### Maximum atomic spin moment and maximum gap near the Fermi level computed for a set of point defects in crystals that contain aluminium

Computed values of the maximum atomic spin moment and maximum gap near the Fermi level are given for 10 point defects in crystals that contain aluminium. We used optB88-vdW within SIESTA 5.4.2. We used structures relaxed previously with PBE.

```json
[
  {"crystal": "ScAlGa2O6", "crystal structure": "R3", "defect": "Mg-doped, cell of 40 atoms", "max. spin moment of an atom (μB)": 0.08, "max. gap near the Fermi level (eV)": 3.688},
  {"crystal": "Al2O3", "crystal structure": "R-3c", "defect": "Pb-doped, cell of 40 atoms", "max. spin moment of an atom (μB)": 0.27, "max. gap near the Fermi level (eV)": 3.017},
  {"crystal": "ScAl2InN4", "crystal structure": "Pm", "defect": "Ge-doped, cell of 32 atoms", "max. spin moment of an atom (μB)": 0.38, "max. gap near the Fermi level (eV)": 0.889},
  {"crystal": "LiAl5S8", "crystal structure": "F-43m", "defect": "Al vacancy (6-fold site), cell of 27 atoms", "max. spin moment of an atom (μB)": 0.43, "max. gap near the Fermi level (eV)": 1.306},
  {"crystal": "CaAlF5", "crystal structure": "C2/c", "defect": "F vacancy (site 1 of 3), cell of 27 atoms", "max. spin moment of an atom (μB)": 0.47, "max. gap near the Fermi level (eV)": 4.920},
  {"crystal": "AlAs", "crystal structure": "zinc blende", "defect": "Al-on-As antisite, cell of 32 atoms", "max. spin moment of an atom (μB)": 0.54, "max. gap near the Fermi level (eV)": 0.691},
  {"crystal": "AlInP2", "crystal structure": "R3m", "defect": "In vacancy, cell of 27 atoms", "max. spin moment of an atom (μB)": 0.61, "max. gap near the Fermi level (eV)": 1.258},
  {"crystal": "AlN", "crystal structure": "wurtzite", "defect": "Al vacancy, cell of 35 atoms", "max. spin moment of an atom (μB)": 0.62, "max. gap near the Fermi level (eV)": 3.413},
  {"crystal": "GaAlN2", "crystal structure": "P-4m2", "defect": "Ga vacancy, cell of 31 atoms", "max. spin moment of an atom (μB)": 0.62, "max. gap near the Fermi level (eV)": 2.099},
  {"crystal": "AlBN2", "crystal structure": "–", "defect": "C-doped, sheet, cell of 32 atoms", "max. spin moment of an atom (μB)": 0.66, "max. gap near the Fermi level (eV)": 2.548}
]
```

Knowing the maximum gap near the Fermi level of a crystal here does not indicate its maximum atomic spin moment in any clear way. The maximum gap near the Fermi level spans from 0.691 eV for the Al-on-As antisite in AlAs to 4.920 eV for the F vacancy in CaAlF5.